**Results for crystals of space group P3m1: effective electron mass and density**

The table lists the effective electron mass and density of 10 crystals of space group P3m1, which we calculate with SCAN in VASP 6.6.1. We take the mean atomic mass from the formula, not from the calculations. The results say nothing about whether all of these crystals can be made. Some of them exist only on paper.

| crystal | mean atomic mass (u) | electron mass (mₑ) | density (g/cm³) |
|---|---|---|---|
| Mg2PI | 51.62 | 0.353 | 3.418 |
| GaB2PN2 | 25.06 | 0.411 | 4.280 |
| AlInAs2 | 72.91 | 0.071 | 4.772 |
| InB2PN2 | 32.57 | 0.228 | 4.895 |
| AlGaInAs3 | 72.72 | 0.042 | 4.918 |
| YGaN2 | 46.66 | 0.217 | 5.242 |
| HfSi4GeC6 | 36.29 | 0.832 | 5.270 |
| Ga2BSbAs2 | 70.31 | 0.194 | 5.513 |
| Cd4Te3Se | 113.93 | 0.081 | 5.693 |
| La2LuYO6 | 63.77 | 1.040 | 7.208 |

The effective electron mass ranges from 0.042 mₑ for AlGaInAs3 to 1.040 mₑ for La2LuYO6. We see effective electron mass and mean atomic mass move in opposite directions in most rows: a crystal with a larger effective electron mass usually has a lower mean atomic mass. The tendency does not hold for La2LuYO6 and InB2PN2. Although La2LuYO6 has the larger effective electron mass of the two, 1.040 mₑ against 0.228 mₑ, its mean atomic mass of 63.77 u is higher than the 32.57 u of InB2PN2. The comparison of Cd4Te3Se with AlGaInAs3 gives a further exception. Although Cd4Te3Se has the larger effective electron mass, with 0.081 mₑ against 0.042 mₑ, its mean atomic mass (113.93 u) is higher than the value for AlGaInAs3 (72.72 u). The 3 crystals that contain arsenic have a mean effective electron mass of 0.102 mₑ, the others one of 0.452 mₑ.